For 11 point defects in crystals that contain mercury, the maximum shift of a host atom, defect formation energy and gap between filled and empty levels were calculated with PBEsol in the unnamed plane-wave code and collected in the table below.

```
crystal,crystal structure,defect,max. shift of a host atom (Å),defect formation energy (eV),gap between filled and empty levels (eV)
ZnHg3Se2S2,Pmm2,"Se vacancy, cell of 31 atoms",0.778,1.5,0.615
Cd7HgTe2Se6,Amm2,"Te-on-Cd antisite (site 4 of 4), cell of 32 atoms",0.290,2.4,0.065
MgHgTeSe,R3m,"F interstitial, cell of 29 atoms",0.518,-3.4,0.000
Zn3Hg2Se5,Imm2,"Hg-on-Se antisite (site 2 of 3), cell of 30 atoms",0.743,2.2,0.367
Zn3Hg2S5,R3m,"Hg-on-S antisite (site 2 of 5), cell of 30 atoms",0.284,4.0,0.000
ZnCd2Hg3Te3S3,Cm,"Ar interstitial, cell of 37 atoms",0.999,1.7,0.000
CdHgSeS,Pmm2,"S-on-Hg antisite, cell of 32 atoms",0.631,2.0,0.029
CdHg4S5,I-4m2,"Hg interstitial, cell of 31 atoms",1.154,2.1,0.000
Cd4HgTe4Se,Imm2,"Hg-on-Cd antisite (next to 4 Te), cell of 30 atoms",0.018,0.5,0.094
Zn2Hg3Te4Se,R3m,"Cu interstitial, cell of 31 atoms",2.062,1.4,0.000
Cd3HgTe2SeS,Cm,"Se vacancy, cell of 31 atoms",1.977,2.0,0.657
```

Knowing the maximum shift of a host atom of a crystal here gave no clear indication of its defect formation energy. The largest maximum shift of a host atom in the table belonged to the Cu interstitial in Zn2Hg3Te4Se (2.062 Å), the smallest to the Hg-on-Cd antisite in Cd4HgTe4Se (0.018 Å). Each defect was neutral, and its energy was referenced to the pure elements with which atoms were exchanged.